**Computed Fermi velocities of crystals of two elements**

Below are 16 crystals of two elements. Their Fermi velocities come from calculations with LDA, run in VASP 6.6.1. The crystal structures were relaxed beforehand with r2SCAN, a different method from the one used for these values. Unlike the other columns, the mean atomic mass was not computed. It is simply read off from the formula.

| crystal | structure | mean Fermi velocity (×10⁵ m/s) | mean atomic mass (u) |
|---|---|---|---|
| Ni3Si | Cu3Au type | 1.5 | 51 |
| La3Sc | Imm2 | 1.9 | 115 |
| Y2C | R-3m | 2.1 | 63 |
| CrN | WC type | 3.3 | 33 |
| VB2 | P6/mmm | 4.8 | 24 |
| WMo | P4/nmm | 5.0 | 140 |
| Cu3Pt | Cu3Au type | 5.5 | 96 |
| NiSi | Pmmn | 5.9 | 43 |
| IrRu | R-3m | 6.9 | 147 |
| GeC | rock salt | 7.0 | 42 |
| WMo | Imma | 7.2 | 140 |
| WMo2 | CdI2 type | 7.4 | 125 |
| LuGa3 | Cu3Au type | 8.0 | 96 |
| YS | rock salt | 8.7 | 60 |
| AlCu | R-3m | 9.8 | 45 |
| ZrN | rock salt | 10.2 | 53 |

The Fermi velocity does not follow the mean atomic mass in any obvious way. Neither one rises or falls with the other across the table. For the Fermi velocity, the two ends of the range are ZrN and Ni3Si. ZrN sits at the top with 10.2 ×10⁵ m/s, and Ni3Si sits at the bottom with 1.5 ×10⁵ m/s.